**Maximum gap near the Fermi level and maximum atomic spin moment computed for point defects in crystals that contain gallium**

Listed below are the maximum gap near the Fermi level and maximum atomic spin moment of 12 point defects in crystals that contain gallium, as calculated using PW91 and the SIESTA code. All structures used here were relaxed beforehand with PBE.

| crystal | crystal structure | defect | max. gap near the Fermi level (eV) | max. spin moment of an atom (μB) |
|---|---|---|---|---|
| Nb3Ga3N8 | Pm | Zn-doped, cell of 28 atoms | 1.459 | 0.16 |
| Mg2Al3GaO8 | C2/m | Na-doped, cell of 28 atoms | 3.263 | 0.21 |
| AlGa3O6 | R3 | Pb-doped, cell of 40 atoms | 1.383 | 0.22 |
| Al5GaN6 | Cm | Al interstitial, cell of 37 atoms | 1.147 | 0.25 |
| Li2AlGaO4 | C222_1 | Sn-doped, cell of 32 atoms | 2.613 | 0.26 |
| GaInCu2O4 | P-3m1 | In vacancy, cell of 31 atoms | 0.263 | 0.28 |
| ScGaCu2O4 | P-3m1 | Ga vacancy, cell of 31 atoms | 1.515 | 0.28 |
| Al2GaInO6 | R3 | In vacancy, cell of 39 atoms | 2.728 | 0.55 |
| AlGa2N3 | P3m1 | Ga vacancy (site 1 of 2), cell of 23 atoms | 0.871 | 0.63 |
| GaAlN2 | P3m1 | Ga vacancy, cell of 35 atoms | 1.948 | 0.64 |
| GaInO3 | P6_3/mmc | N-doped, cell of 30 atoms | 1.190 | 0.83 |
| Be2Al3GaO8 | Pm | Al vacancy (site 1 of 3), cell of 41 atoms | 2.964 | 1.02 |

Of all entries, Na-doped Mg2Al3GaO8 shows the largest maximum gap near the Fermi level, 3.263 eV, and the In vacancy in GaInCu2O4 the smallest, 0.263 eV. No clear relation between the maximum gap near the Fermi level and the maximum atomic spin moment is apparent in these data. Those 8 crystals that contain aluminium show a mean maximum gap near the Fermi level of 2.115 eV, whereas the others show 1.107 eV.